### Screening results: maximum shift of a host atom and outward shift of the neighbours for point defects in crystals that contain nickel

This table brings together the maximum shift of a host atom and outward shift of the neighbours of 11 point defects in crystals that contain nickel. The numbers come from calculations with EAM in LAMMPS 22 Jul 2025.

```json
[
  {"crystal": "Fe7Co6Ni", "crystal structure": "P2/m", "defect": "Co-on-Fe antisite (site 2 of 4), cell of 28 atoms", "max. shift of a host atom (Å)": 0.01, "mean outward shift of neighbours (Å)": -0.001},
  {"crystal": "Fe3Ni", "crystal structure": "Cu3Au type", "defect": "Ni vacancy, cell of 31 atoms", "max. shift of a host atom (Å)": 0.02, "mean outward shift of neighbours (Å)": -0.019},
  {"crystal": "NiAu", "crystal structure": "R-3m", "defect": "Ni-on-Au antisite, cell of 32 atoms", "max. shift of a host atom (Å)": 0.05, "mean outward shift of neighbours (Å)": -0.048},
  {"crystal": "Al3Ni", "crystal structure": "Pmmm", "defect": "Al vacancy (next to 10 Al and 2 Ni), cell of 31 atoms", "max. shift of a host atom (Å)": 0.10, "mean outward shift of neighbours (Å)": -0.048},
  {"crystal": "Al5Ni", "crystal structure": "Cmmm", "defect": "Al vacancy (site 1 of 3), cell of 35 atoms", "max. shift of a host atom (Å)": 0.18, "mean outward shift of neighbours (Å)": -0.050},
  {"crystal": "Ni7Ag", "crystal structure": "Fm-3m", "defect": "Ag-on-Ni antisite (next to 2 Ag and 10 Ni), cell of 32 atoms", "max. shift of a host atom (Å)": 0.06, "mean outward shift of neighbours (Å)": 0.058},
  {"crystal": "Fe6Co3Ni2Pd", "crystal structure": "Cmmm", "defect": "Pd-on-Fe antisite (next to 4 Co, 4 Fe, 2 Ni and 2 Pd), cell of 24 atoms", "max. shift of a host atom (Å)": 0.05, "mean outward shift of neighbours (Å)": 0.037},
  {"crystal": "CoNiPt2", "crystal structure": "Cmmm", "defect": "Pt vacancy (site 1 of 2), cell of 31 atoms", "max. shift of a host atom (Å)": 0.08, "mean outward shift of neighbours (Å)": -0.065},
  {"crystal": "Fe2CoNi5", "crystal structure": "Pmmm", "defect": "Fe-on-Co antisite, cell of 32 atoms", "max. shift of a host atom (Å)": 0.00, "mean outward shift of neighbours (Å)": -0.001},
  {"crystal": "TaCo3Ni3Mo", "crystal structure": "Amm2", "defect": "Ta-on-Co antisite (site 1 of 2), cell of 32 atoms", "max. shift of a host atom (Å)": 0.21, "mean outward shift of neighbours (Å)": 0.048},
  {"crystal": "FeNi6Pt", "crystal structure": "P4/mmm", "defect": "Ni vacancy (next to 8 Ni and 4 Pt), cell of 31 atoms", "max. shift of a host atom (Å)": 0.12, "mean outward shift of neighbours (Å)": -0.043}
]
```

The largest outward shift of the neighbours belongs to the Ag-on-Ni antisite in Ni7Ag and the smallest outward shift of the neighbours to the Pt vacancy in CoNiPt2, with 0.058 Å and −0.065 Å respectively. We see no clear connection between the outward shift of the neighbours and the maximum shift of a host atom across these crystals.